# Comparing minimum direct gaps in crystals that contain strontium

Using VASP with r2SCAN, the minimum direct gaps were calculated for 12 crystals that contain strontium. The table below shows what came out. The atomic positions and cell shapes come from an earlier relaxation with PBEsol. We should keep in mind that the mean atomic mass is not a calculated result. It is simply read off from the formula.

\begin{tabular}{lrrr}
\hline
crystal & structure & mean atomic mass (u) & minimum direct gap (eV) \\
\hline
Sr2NbGaN4 & P4mm & 49.24 & 0.87 \\
Sr2MgB2Se6 & C2/m & 63.18 & 1.55 \\
Sr2TiPbO6 & P4/mmm & 52.63 & 2.08 \\
BaSrHfTiO6 & I-4 & 54.73 & 2.98 \\
Sr2HfTiO6 & Fm-3m & 49.76 & 3.03 \\
Sr2WO5 & C2/m & 54.88 & 3.18 \\
Sr2ZrTiO6 & I4/m & 41.03 & 3.20 \\
Sr2HfTiO6 & Pmm2 & 49.76 & 3.26 \\
Sr2ZrPbO6 & Fm-3m & 56.97 & 3.28 \\
Sr2ZrTiO6 & Pmm2 & 41.03 & 3.31 \\
BaSrZrHfO6 & Pmmm & 59.07 & 4.06 \\
Sr2ZrHfO6 & I4/m & 54.09 & 4.54 \\
\hline
\end{tabular}

Among these crystals, the minimum direct gap is largest for Sr2ZrHfO6, where it reaches 4.54 eV. It is smallest for Sr2NbGaN4, at 0.87 eV. If we compare the mean atomic mass with the minimum direct gap, no clear pattern appears. Knowing one of them here does not tell us much about the other. The 5 crystals that contain zirconium have a mean minimum direct gap of 3.68 eV, while the rest have a mean of 2.42 eV.